Below are the band gap, density and volume per atom for 8 crystals of space group P2_1 that contain tin, calculated with PBE as implemented in VASP 6.6.1. The mean atomic mass column comes straight from the chemical formula rather than from the calculations.

```
crystal	band gap (eV)	density (g/cm³)	volume per atom (Å³)	mean atomic mass (u)
BaSnF4	3.93	4.711	19.51	55
CaSnF4	3.80	3.620	17.95	39
SrSnF4	3.57	4.757	16.43	47
SnPbF4	3.28	5.812	19.14	67
FeWSn2	0.00	10.907	18.16	119
CdAgIrSn	0.00	11.447	19.26	133
Si3Ge3Sn2	0.00	4.446	25.19	67
CoRuSn2	0.00	9.749	16.92	99
```

There is a general tendency for the band gap to be smaller where the mean atomic mass is higher, with some exceptions. One pair that goes against the trend is BaSnF4 and CaSnF4. The mean atomic mass is 55 u for BaSnF4 and 39 u for CaSnF4, while the band gap is 3.93 eV and 3.80 eV, so the band gap of BaSnF4 is larger despite its higher mean atomic mass.